Using UPET at the PET-OMAD-S level, the mean nearest-neighbour distance and density were obtained for 10 crystals of three elements. They are listed below. The mean atomic mass needs no calculation beyond the formula itself.

```
crystal           mean atomic mass (u)  mean nearest-neighbour distance (Å)  density (g/cm³)
ZrTiSe4 (I-4m2)                  75.83                                 2.56              5.4
Ni3Sn2Bi2 (C2/m)                118.78                                 2.62             10.4
ZrNb7N8 (Pmmm)                   53.35                                 2.18              8.3
Rb2PtCl6 (Fm-3m)                 64.30                                 2.58              3.9
Na2TiO3 (C2/c)                   23.64                                 2.07              3.6
CaGa2S4 (Cccm)                   43.97                                 2.37              3.4
HfSi6C7 (R3m)                    30.79                                 1.91              4.6
Pt8Si3Ge (P2/m)                 143.13                                 2.46             15.3
ZrSnC2 (P-4m2)                   58.49                                 2.19              6.0
YAl5N6 (P2/m)                    25.65                                 2.04              4.6
```

The extremes of mean nearest-neighbour distance are Ni3Sn2Bi2 with 2.62 Å and HfSi6C7 with 1.91 Å. On the whole, the mean atomic mass is higher where the mean nearest-neighbour distance is larger. The tendency does not hold for Rb2PtCl6 and Pt8Si3Ge. Although Rb2PtCl6 has the larger mean nearest-neighbour distance of the two (2.58 Å, 2.46 Å), its mean atomic mass of 64.30 u is lower than the 143.13 u of Pt8Si3Ge.